Table of volume per atom, lattice thermal conductivity at 300 K and density for crystals that contain sulfur

The following table covers 12 crystals that contain sulfur and gives their volume per atom, lattice thermal conductivity at 300 K and density as calculated with PET-OMat-S in UPET 0.3.1. The formula alone sets the mean atomic mass, so this column is not a calculated result.

| crystal | structure | volume per atom (Å³) | mean atomic mass (u) | lattice thermal conductivity at 300 K (W/(m K)) | density (g/cm³) |
|---|---|---|---|---|---|
| K2S | antifluorite | 34.736 | 36.75 | 3.0 | 1.76 |
| Li4SeS | P4/mmm | 16.677 | 23.13 | 6.7 | 2.30 |
| Rb2S | antifluorite | 40.097 | 67.67 | 1.9 | 2.80 |
| In2S3 | I4_1md | 31.835 | 65.16 | 1.6 | 3.40 |
| KLaS2 | R-3m | 29.450 | 60.53 | 3.1 | 3.41 |
| Cu2ZnSnS4 | P-42m | 20.327 | 54.93 | 8.1 | 4.49 |
| ZnCd5S6 | P3m1 | 25.141 | 68.32 | 7.9 | 4.51 |
| FeS2 | Pnnm | 13.565 | 39.99 | 60.6 | 4.90 |
| Cd5TeSeS3 | R3m | 28.762 | 86.48 | 3.1 | 4.99 |
| FeS2 | Pa-3 | 13.033 | 39.99 | 44.7 | 5.09 |
| Cd3Te2S | P3m1 | 32.770 | 104.08 | 3.0 | 5.27 |
| ZrHf3S8 | P2/m | 22.404 | 73.60 | 2.6 | 5.46 |

- In general, where the lattice thermal conductivity at 300 K is higher, the volume per atom is smaller.
- Compare KLaS2 and ZrHf3S8. The lattice thermal conductivity at 300 K of KLaS2 is higher, 3.1 W/(m K) against 2.6 W/(m K), yet its volume per atom of 29.450 Å³ is larger than the 22.404 Å³ of ZrHf3S8.
- FeS2 (Pnnm) tops the table in lattice thermal conductivity at 300 K with 60.6 W/(m K). In2S3 sits at the bottom with 1.6 W/(m K).